PBE+D3 calculations in GPAW give the density and mean nearest-neighbour distance of the 11 crystals that contain tellurium listed here. The mean atomic mass needs no calculation beyond the formula.

| crystal | structure | density (g/cm³) | mean atomic mass (u) | mean nearest-neighbour distance (Å) |
|---|---|---|---|---|
| AlCuTe2 | I-42d | 5.28 | 86.4 | 2.5880 |
| Zn3CdTe2SeS | Cm | 5.42 | 84.3 | 2.4769 |
| MgCd2Te3 | P3m1 | 5.14 | 105.3 | 2.7981 |
| Cd2TeS | R3m | 5.42 | 96.1 | 2.6048 |
| GaIn3TeSe3 | P3m1 | 5.35 | 97.3 | 2.6516 |
| ZnTe | P6_422 | 6.30 | 96.5 | 2.6749 |
| AuTe2I | Pmma | 7.71 | 144.8 | 2.8991 |
| Zn4Te2SeS | P-42m | 5.32 | 78.5 | 2.4519 |
| Zn2TeS | R3m | 5.08 | 72.6 | 2.4105 |
| Cd3HgTe4 | P-43m | 6.30 | 131.0 | 2.8177 |
| InTe | rock salt | 6.70 | 121.2 | 3.1090 |

InTe has the largest mean nearest-neighbour distance, 3.1090 Å, and Zn2TeS the smallest, 2.4105 Å. Crystals with a larger mean nearest-neighbour distance mostly have a higher mean atomic mass as well. One exception is ZnTe. Its mean nearest-neighbour distance is larger than that of GaIn3TeSe3, 2.6749 Å against 2.6516 Å, but its mean atomic mass is lower, 96.5 u against 97.3 u.